Listed below are the minimum direct gap, ionisation energy and electron affinity of 13 films that contain indium, as calculated using HSE06+D3(BJ) and the VASP code. The crystal structures had previously been relaxed with r2SCAN.

| crystal | crystal structure | film | minimum direct gap (eV) | ionisation energy (eV) | electron affinity (eV) |
|---|---|---|---|---|---|
| InGaZnO4(11-20) | R3m | 6.6 Å | 3.309 | 7.343 | 4.1 |
| Al2GaIn2P5(11-20) | R3m | 4.0 Å | 2.948 | 6.184 | 3.4 |
| In3P2N(11-20) | P3m1 | 3.9 Å | 2.583 | 6.014 | 3.5 |
| In2SbP(11-20) | P3m1 | 4.4 Å | 2.285 | 5.657 | 3.4 |
| Al2InSb2As(010) | Cm | 4.4 Å | 2.144 | 5.600 | 3.5 |
| InAs(10-10) | wurtzite | 3.7 Å | 2.104 | 5.468 | 3.4 |
| Ga3In2As4P(11-20) | R3m | 8.2 Å | 1.869 | 5.413 | 3.6 |
| AlIn2SbAs2(100) | Imm2 | 8.7 Å | 1.625 | 5.265 | 3.6 |
| In3AsPN(010) | Cm | 8.1 Å | 1.587 | 5.613 | 4.0 |
| In3Sb2As(100) | I-4m2 | 4.5 Å | 1.528 | 5.186 | 3.7 |
| GaIn2SbAs2(010) | Imm2 | 12.9 Å | 1.147 | 4.915 | 3.8 |
| Ga2InSbAs2(11-20) | P3m1 | 6.4 Å | 1.026 | 5.309 | 4.4 |
| GaIn2Sb2As(010) | Imm2 | 6.6 Å | 0.859 | 4.968 | 4.4 |

The minimum direct gap ranges from 0.859 eV for GaIn2Sb2As(010) to 3.309 eV for InGaZnO4(11-20). In general, a higher ionisation energy is accompanied by a larger minimum direct gap. Not all crystals follow this pattern. The ionisation energy is higher for In3AsPN(010) (5.613 eV) than for InAs(10-10) (5.468 eV), whereas the minimum direct gap of In3AsPN(010) (1.587 eV) is smaller than that of InAs(10-10) (2.104 eV). The mean minimum direct gap is 1.543 eV for the 9 crystals that contain arsenic and 2.781 eV for the rest of the set.